**Calculated bulk modulus, volume per atom and density of crystals of space group R-3m that contain boron**

For this exercise, 8 crystals of space group R-3m that contain boron were calculated with r2SCAN in VASP, and the table gives their bulk modulus, volume per atom and density.

```
crystal  bulk modulus (GPa)  volume per atom (Å³)  density (g/cm³)
Y2HfB6               194.14                 11.32              6.9
TaW2B6               317.16                  8.94             12.7
CrB3                 268.46                  7.90              4.4
Zr2AlB6              224.62                  9.80              5.2
Ta2WB6               309.23                  9.05             12.5
ZrAl2B6              201.43                  9.29              4.2
ReB3                 291.61                  9.10             10.0
MoB3                 279.25                  9.16              5.8
```

On the whole, a higher bulk modulus goes with a higher density in this table. A case that runs against it is CrB3, whose bulk modulus of 268.46 GPa exceeds the 194.14 GPa of Y2HfB6, while its density of 4.4 g/cm³ is lower than the value for Y2HfB6, 6.9 g/cm³. In this set, no crystal has a density above that of TaW2B6 (12.7 g/cm³), and none has one below that of ZrAl2B6 (4.2 g/cm³).